Listed here are 6 sheets that contain platinum with their electron affinity, ionisation energy and minimum direct gap. The values come from calculations with r2SCAN, run in GPAW. All structures were first relaxed with PBEsol.

```
crystal    electron affinity (eV)  ionisation energy (eV)  minimum direct gap (eV)
PtTe2                        4.06                   4.940                      1.3
HfPtSe4                      4.93                   5.331                      0.9
PtSe2                        4.38                   5.989                      1.8
PtSnS4                       4.91                   6.385                      2.0
Hf2PtSnS8                    5.33                   6.573                      1.6
PtS2                         4.61                   6.641                      2.2
```

The ionisation energy and the minimum direct gap mostly rise together in this table. Compared with PtTe2, HfPtSe4 has a higher ionisation energy, 5.331 eV against 4.940 eV. Even so, its minimum direct gap of 0.9 eV is smaller than that of PtTe2, 1.3 eV.